Films with (001) faces, computed ionisation energy, electron affinity and band gap

Calculated values of ionisation energy, electron affinity and band gap for 7 films with (001) faces follow. Method: PBE. Program: VASP. All structures had been relaxed with PBEsol prior to the calculations.

<table>
<tr><th>crystal</th><th>crystal structure</th><th>film</th><th>ionisation energy (eV)</th><th>electron affinity (eV)</th><th>band gap (eV)</th></tr>
<tr><td>Ge(001)</td><td>diamond</td><td>8.5 Å, H-capped</td><td>4.79</td><td>3.554</td><td>1.2</td></tr>
<tr><td>SiGe(001)</td><td>C2/m</td><td>20.1 Å, H-capped</td><td>4.59</td><td>3.836</td><td>0.8</td></tr>
<tr><td>Si(001)</td><td>diamond</td><td>21.7 Å, H-capped</td><td>4.80</td><td>4.008</td><td>0.8</td></tr>
<tr><td>TiO2(001)</td><td>Pnma</td><td>18.0 Å</td><td>6.61</td><td>3.966</td><td>2.6</td></tr>
<tr><td>Na3SbSe4(001)</td><td>I-43m</td><td>7.4 Å</td><td>5.94</td><td>4.297</td><td>1.6</td></tr>
<tr><td>SiO2(001)</td><td>P4_12_12</td><td>7.0 Å</td><td>8.07</td><td>4.551</td><td>3.5</td></tr>
<tr><td>PbS(001)</td><td>rock salt</td><td>17.7 Å</td><td>4.33</td><td>3.338</td><td>1.0</td></tr>
</table>

Where the electron affinity is larger, the ionisation energy is usually higher too. Compare SiGe(001) and Ge(001): electron affinity 3.836 eV against 3.554 eV, ionisation energy 4.59 eV against 4.79 eV. Despite the larger electron affinity, SiGe(001) has the lower ionisation energy. For Si(001) and TiO2(001) the electron affinity agrees closely (4.008 eV, 3.966 eV), while the ionisation energy differs clearly (4.80 eV, 6.61 eV).